## Crystals that contain oxygen and their calculated refractive indices at 589 nm with excitons

For 11 crystals that contain oxygen, I calculated the refractive indices at 589 nm with excitons with G0W0+BSE, using VASP 6.6.1. The values are collected below. Before these calculations, the structures were relaxed with a different method, r2SCAN. For clarity, the mean atomic mass is derived from the formula and is not a calculated result.

| crystal | refractive index at 589 nm, with excitons | mean atomic mass (u) |
|---|---|---|
| PNO (Cc) | 1.77 | 20.3 |
| Ca2CdO3 (P-3m1) | 2.10 | 40.1 |
| Ta3NbO10 (P1) | 2.47 | 56.8 |
| BaZrAl2O6 (P4/mmm) | 2.34 | 37.9 |
| Ge4PbO9 (C2) | 2.05 | 45.8 |
| Ca2ZnO3 (P-3m1) | 2.05 | 32.3 |
| BaZrO3 (I4/mcm) | 2.23 | 55.3 |
| MgTiO3 (R3c) | 2.11 | 24.0 |
| SrTiO3 (R3c) | 2.35 | 36.7 |
| MgO (P4_2/mnm) | 1.67 | 20.2 |
| Ba2ZrGeO6 (Fm-3m) | 2.18 | 53.5 |

The highest refractive index at 589 nm with excitons in the table belongs to Ta3NbO10 (2.47), and the lowest to MgO (1.67). The refractive index at 589 nm with excitons and the mean atomic mass broadly rise together. Crystals with a higher refractive index at 589 nm with excitons mostly also have a higher mean atomic mass. An exception is SrTiO3: its refractive index at 589 nm with excitons (2.35) is higher than that of Ge4PbO9 (2.05), yet its mean atomic mass (36.7 u) is lower than that of Ge4PbO9 (45.8 u). BaZrAl2O6 and Ba2ZrGeO6 form a further exception: BaZrAl2O6 has the higher refractive index at 589 nm with excitons (2.34 against 2.18), yet its mean atomic mass of 37.9 u is lower than the 53.5 u of Ba2ZrGeO6.